# Reading a table of sheets that contain platinum: energy above the bulk, mean nearest-neighbour distance and layer spacing

Here 10 sheets that contain platinum are set out with their energy above the bulk, mean nearest-neighbour distance and layer spacing. None of these figures is measured: each was computed with PET-MAD-S 1.6+D3(BJ) in UPET 0.3.1.

| crystal | form | energy above the bulk (J/m²) | mean nearest-neighbour distance (Å) | layer spacing (Å) |
|---|---|---|---|---|
| Hf4PtSe2S8 | 2 layers | 0.366 | 2.51 | 5.95 |
| HfPtSe2S2 | 2 layers | 0.392 | 2.48 | 5.91 |
| PtSnSe2S2 | 3 layers | 0.352 | 2.48 | 5.85 |
| TiPt2Se4S2 | 2 layers | 0.466 | 2.44 | 5.76 |
| Pt2SnSe4S2 | 2 layers | 0.375 | 2.47 | 5.64 |
| PtSnS4 | 3 layers | 0.398 | 2.42 | 5.50 |
| HfPt2S6 | 2 layers | 0.421 | 2.41 | 5.47 |
| Pt2SnS6 | 2 layers | 0.378 | 2.41 | 5.46 |
| PdPt3S8 | 2 layers | 0.488 | 2.39 | 5.33 |
| PtO2 | 3 layers | 0.454 | 2.03 | 4.09 |

The highest energy above the bulk in the table belongs to PdPt3S8, at 0.488 J/m², and the lowest to PtSnSe2S2, at 0.352 J/m². Crystals with a larger mean nearest-neighbour distance tend, on the whole, to have a lower energy above the bulk. Compare TiPt2Se4S2 with Pt2SnS6: TiPt2Se4S2 has the larger mean nearest-neighbour distance, 2.44 Å as against 2.41 Å, and yet its energy above the bulk (0.466 J/m²) is higher than that of Pt2SnS6 (0.378 J/m²).